We begin with a table of 18 crystals that contain cadmium. It shows the bulk modulus, elastic constant C33 and minimum direct gap of each crystal, calculated in CP2K with LDA.

| crystal | bulk modulus (GPa) | C33 (GPa) | minimum direct gap (eV) |
|---|---|---|---|
| AlInCdO4 (R3m) | 170.92 | 304.91 | 1.117 |
| Mg2ZnCdO4 (P3m1) | 125.88 | 193.59 | 0.842 |
| CdSnO2 (I4mm) | 90.14 | 178.39 | 0.901 |
| Zn2CdSeS2 (I-4m2) | 73.40 | 99.35 | 1.171 |
| CdZnS2 (P3m1) | 71.83 | 137.18 | 1.198 |
| CdSiAs2 (I-42d) | 71.07 | 93.08 | 0.652 |
| CdSnP2 (I-42d) | 68.08 | 95.50 | 0.478 |
| ZnCdSeS (R3m) | 67.53 | 118.51 | 0.979 |
| CdS (wurtzite) | 64.18 | 101.70 | 0.928 |
| Cd3SeS2 (I-4m2) | 61.49 | 74.27 | 0.648 |
| Cd5Se2S3 (I-4m2) | 60.96 | 73.39 | 0.596 |
| MgCdSeS (R3m) | 56.56 | 89.32 | 1.427 |
| Cd2TeS (P-4m2) | 53.51 | 65.09 | 0.359 |
| Zn2CdTe3 (P3m1) | 50.99 | 93.81 | 0.905 |
| ZnCdTe2 (R3m) | 49.16 | 88.62 | 0.776 |
| ZnCdTe2 (P3m1) | 48.82 | 94.00 | 0.768 |
| Al2Cd2Se5 (P-3m1) | 42.50 | 54.73 | 0.299 |
| CdHgI4 (P-4m2) | 16.96 | 18.51 | 1.362 |

Among these crystals, the elastic constant C33 is highest for AlInCdO4 and lowest for CdHgI4, with values of 304.91 GPa and 18.51 GPa respectively. In most cases, a crystal whose elastic constant C33 is higher also has a bulk modulus that is higher. Not every crystal fits this picture. For ZnCdTe2 (P3m1) the elastic constant C33 is 94.00 GPa, which is higher than the 74.27 GPa of Cd3SeS2, but for Cd3SeS2 the bulk modulus is 61.49 GPa, and that of ZnCdTe2 (P3m1), 48.82 GPa, is lower. If we separate the 3 crystals that contain oxygen from the rest, we find an average elastic constant C33 of 225.63 GPa for this group and 86.47 GPa for the remaining crystals.